Results for crystals that contain sodium: density, band gap and formation energy

Calculations with PBEsol in VASP 6.6.1 were carried out for 8 crystals that contain sodium, and the resulting density, band gap and formation energy are collected below.

| crystal | density (g/cm³) | band gap (eV) | formation energy (eV/atom) |
|---|---|---|---|
| NaTa2BiO6 (Fm-3m) | 8.95 | 0.000 | -2.27 |
| Cs2NaInI6 (P4/mmm) | 4.45 | 0.000 | -1.21 |
| NaGa2CdPd (P4/nmm) | 6.14 | 0.000 | -0.24 |
| NaLiW2O4 (C2/m) | 9.62 | 0.000 | -1.79 |
| NaSbO2 (R-3m) | 5.18 | 0.154 | -1.29 |
| Na3AsSe2S2 (P2_1) | 3.32 | 0.768 | -0.72 |
| RbNaH2O2 (Pm) | 2.51 | 2.571 | -1.31 |
| NaAsCO (R3m) | 1.76 | 2.810 | -0.33 |

The density is highest for NaLiW2O4, with 9.62 g/cm³, and lowest for NaAsCO, with 1.76 g/cm³. A larger band gap mostly goes with a lower density. One departure from this is found for NaSbO2 compared with Cs2NaInI6. The band gap is larger for NaSbO2 (0.154 eV against 0.000 eV), but the density is higher (5.18 g/cm³ against 4.45 g/cm³).